The table gives mean nearest-neighbour distance and formation energy of 17 crystals of four elements. These are calculated values, obtained with LDA in VASP. The mean atomic mass is not a calculated result. It follows from the formula.

```
crystal               mean nearest-neighbour distance (Å)  mean atomic mass (u)  formation energy (eV/atom)
Si2GeSnO8 (Pmmm)                                   1.8139                 31.29                       -2.50
SrSc2TiO6 (R3)                                     2.0199                 32.14                       -3.67
Al4CoNi3Si4 (P2_1/m)                               2.3086                 37.94                       -0.52
TiNbVN3 (P3m1)                                     2.0787                 38.96                       -1.67
LuYAl2O6 (I-42m)                                   1.9386                 41.38                       -3.72
Ca2ZnWO6 (P2_1/c)                                  2.0027                 42.54                       -2.86
MnBeSeS (Pmm2)                                     2.1987                 43.75                       -0.46
SrNbAsS6 (P312)                                    2.4367                 49.76                       -0.83
Nb4Mo2C3N3 (P3m1)                                  2.1622                 53.46                       -0.80
Ba2TaSnO6 (P4/mmm)                                 2.1816                 67.03                       -2.96
Al8CuPtRu6 (Pmmm)                                  2.5349                 67.56                       -0.69
YScGa10Ni2 (Pmmm)                                  2.5282                 67.75                       -0.51
GaInAsN (P3m1)                                     2.2124                 68.37                        0.09
AlGa4In3As8 (R3m)                                  2.4638                 78.11                       -0.26
RbNaPb2Br6 (P4/mmm)                                3.1176                100.23                       -1.30
Hf3Ru3BiP2 (P-6)                                   2.5423                123.29                       -0.77
TaGaCd2Bi4 (Pmm2)                                  2.7325                163.93                        0.47
```

The trend is positive. Crystals whose mean nearest-neighbour distance is larger usually show a higher mean atomic mass. Compare Al4CoNi3Si4 and Nb4Mo2C3N3. Mean nearest-neighbour distance: 2.3086 Å and 2.1622 Å. Mean atomic mass: 37.94 u and 53.46 u. So Al4CoNi3Si4 has the larger mean nearest-neighbour distance but the lower mean atomic mass. Compare YScGa10Ni2 and Hf3Ru3BiP2. Mean nearest-neighbour distance: 2.5282 Å and 2.5423 Å, almost equal. Mean atomic mass: 67.75 u and 123.29 u, clearly apart.